# Band gaps of crystals that contain oxygen

Calculated band gaps are given for 21 crystals that contain oxygen. The calculations were done with HSE03 in VASP 6.6.1. The crystal structures were relaxed beforehand with PBE. This is a different method. No calculation gives the mean atomic mass. It is read from the formula.

```
crystal	mean atomic mass (u)	band gap (eV)
YScO3 (R3c)	36	6.005
ScGaO3 (R-3)	33	5.737
ZrO2 (P4_2/nmc)	41	5.400
HfO2 (P2_1/c)	70	5.338
GeO2 (P3_221)	35	4.812
TiO2 (P6_222)	27	4.596
KLi2AuO2 (I4mm)	47	3.958
LuInO3 (C2/m)	68	3.831
TiO2 (P4_2/nmc)	27	3.767
BaO2 (I4/mmm)	56	3.606
AlGaIn2O6 (R3)	42	3.334
CeHfO4 (P4/mmm)	64	3.180
BaTi2O5 (C2/m)	39	2.987
CaMoGeO6 (P312)	34	2.926
BaCaTi2O6 (P4/mmm)	37	2.900
Ti2SnPb3O9 (Pmm2)	65	2.864
BaMoGeO6 (P312)	45	2.702
TiGeO4 (Cmmm)	31	2.530
V4AgBiO12 (P-1)	40	2.490
SrTiAl2O6 (I-42m)	29	2.480
La3Si2N3O4 (Immm)	48	1.904
```

The mean atomic mass and the band gap are not related in any clear way here. Of all entries, the band gap of YScO3 is largest (6.005 eV). That of La3Si2N3O4 is smallest (1.904 eV).